Here we compare density, volume per atom and formation energy for 8 crystals that contain sulfur. The values come from calculations with r2SCAN, run in the unnamed plane-wave code. The mean atomic mass is not a calculated result. It follows from the formula.

| crystal | structure | mean atomic mass (u) | density (g/cm³) | volume per atom (Å³) | formation energy (eV/atom) |
|---|---|---|---|---|---|
| Na4SeSO8 | F222 | 23.64 | 3.0 | 13.16 | -1.73 |
| TiSiS4 | I4_1/amd | 34.03 | 2.9 | 19.33 | -0.93 |
| Ca5SeS4 | C2/m | 40.76 | 2.9 | 23.69 | -2.44 |
| Mg2ZnCdS4 | P4/mmm | 44.33 | 4.1 | 18.10 | -1.17 |
| Ni3S2 | R32 | 48.04 | 6.1 | 13.13 | -0.45 |
| Y4S3O3 | Pnc2 | 49.98 | 4.0 | 20.88 | -2.96 |
| Li2Pt3SN8 | R-3m | 53.09 | 8.1 | 10.84 | 0.65 |
| CdCu2SnS4 | I-42m | 60.81 | 4.8 | 21.19 | -0.55 |

Crystals with a higher formation energy mostly have a higher density as well. The trend is not strict. Take TiSiS4 and Y4S3O3. TiSiS4 has the higher formation energy, -0.93 eV/atom against -2.96 eV/atom. But its density is lower, 2.9 g/cm³ against 4.0 g/cm³. The highest formation energy belongs to Li2Pt3SN8 (0.65 eV/atom). The lowest formation energy belongs to Y4S3O3 (-2.96 eV/atom).